Here we compare maximum atomic spin moments for 6 crystals that contain cadmium. The values come from calculations with HSE06, run in the unnamed plane-wave code. Before these calculations, the crystal structures had been relaxed with another method, LDA. Unlike the other values, the mean atomic mass is not computed. It is read off the formula.

```
crystal	max. spin moment of an atom (μB)	mean atomic mass (u)
Sr3CdIrO6 (R-3c)	0.5	60
Sr6MgCdIr2O12 (R32)	0.5	56
MnCd2NiO4 (P3m1)	3.8	50
MnCdO2 (P3m1)	3.9	50
CdNiO2 (P3m1)	1.6	51
V2MnCdO7 (C2)	3.9	35
```

By mean atomic mass, MnCdO2 and CdNiO2 are almost equal (50 u and 51 u). By maximum atomic spin moment, they are not: 3.9 μB against 1.6 μB. Mean atomic mass and maximum atomic spin moment tend to move in opposite directions. Where the mean atomic mass is higher, the maximum atomic spin moment is mostly smaller. Group the crystals by whether they contain manganese. There are 3 that do, with a mean maximum atomic spin moment of 3.9 μB. The others have a mean of 0.9 μB.